Listed here are 9 crystals that contain platinum with their mean nearest-neighbour distance, maximum zone-centre phonon frequency without LO shift, density and Fermi velocity, as calculated with PBEsol in SIESTA 5.4.2.

```
crystal      structure  mean nearest-neighbour distance (Å)  max. phonon at Γ, no LO shift (cm⁻¹)  density (g/cm³)  mean Fermi velocity (×10⁵ m/s)
NbPt         CsCl type                                 2.78                                  51.2            14.40                            4.57
TiPt3       Cu3Au type                                 2.75                                 187.3            17.79                            2.83
Pt3Rh       Cu3Au type                                 2.75                                 212.6            19.51                            3.50
PtRu            P4/mmm                                 2.70                                 212.8            17.39                            4.93
PtMo           WC type                                 2.76                                 220.3            16.08                            5.69
FePt            P4/mmm                                 2.66                                 237.9            15.49                            5.30
Mg2Pt     antifluorite                                 2.69                                 290.6             6.72                            9.98
LiMgPtSn         F-43m                                 2.79                                 359.3             8.60                            9.82
Al2PtRh         P4/mmm                                 2.61                                 394.3            10.54                            5.87
```

- I find the highest Fermi velocity for Mg2Pt and the lowest for TiPt3, at 9.98 ×10⁵ m/s and 2.83 ×10⁵ m/s respectively.
- On the whole, the density is lower where the Fermi velocity is higher.
- Compare PtMo and NbPt. Although the Fermi velocity of PtMo (5.69 ×10⁵ m/s) is higher than that of NbPt (4.57 ×10⁵ m/s), the density of PtMo (16.08 g/cm³) is higher than that of NbPt (14.40 g/cm³).